# Sulfur-doped crystals that contain selenium and their calculated change in volume per atom and gap between filled and empty levels

Calculations with PBEsol in GPAW provide the change in volume per atom and gap between filled and empty levels of the 14 sulfur-doped crystals that contain selenium compiled below.

| crystal | crystal structure | defect | change in volume (%) | gap between filled and empty levels (eV) |
|---|---|---|---|---|
| SrLi4Se2I2 | P4/mmm | S-doped, cell of 36 atoms | −1.8 | 0.000 |
| GeSnTeSe | R3m | S-doped, cell of 28 atoms | −1.6 | 0.303 |
| BaGa4Se7 | Pc | S-doped, cell of 24 atoms | −1.1 | 1.532 |
| ZnSe2 | Pa-3 | S-doped, cell of 24 atoms | −1.0 | 0.718 |
| Cu2ZnSnSe4 | I-42m | S-doped, cell of 32 atoms | −0.9 | 0.000 |
| NaInSe2 | R-3m | S-doped, cell of 28 atoms | −0.9 | 1.105 |
| ZrSiSe | P4/nmm | S-doped, cell of 24 atoms | −0.9 | 0.000 |
| MgSc2Se4 | I4_1/amd | S-doped, cell of 28 atoms | −0.9 | 1.010 |
| ZnCd3Se4 | P-43m | S-doped, cell of 32 atoms | −0.8 | 0.649 |
| Na3AsSe3 | P2_13 | S-doped, cell of 28 atoms | −0.8 | 1.984 |
| Ge2SnTe2Se | P3m1 | S-doped, cell of 24 atoms | −0.8 | 0.311 |
| Sc2Ge3Te3Se3 | C2/m | S-doped, cell of 33 atoms | −0.7 | 0.000 |
| Na6ZnSe4 | P6_3mc | S-doped, cell of 44 atoms | −0.6 | 1.675 |
| K3BaSe2Cl | P4/mmm | S-doped, cell of 28 atoms | −0.2 | 0.000 |

The table reveals no consistent connection between change in volume per atom and gap between filled and empty levels. The mean gap between filled and empty levels is 1.588 eV among the 3 crystals that contain sodium and 0.411 eV among the remainder.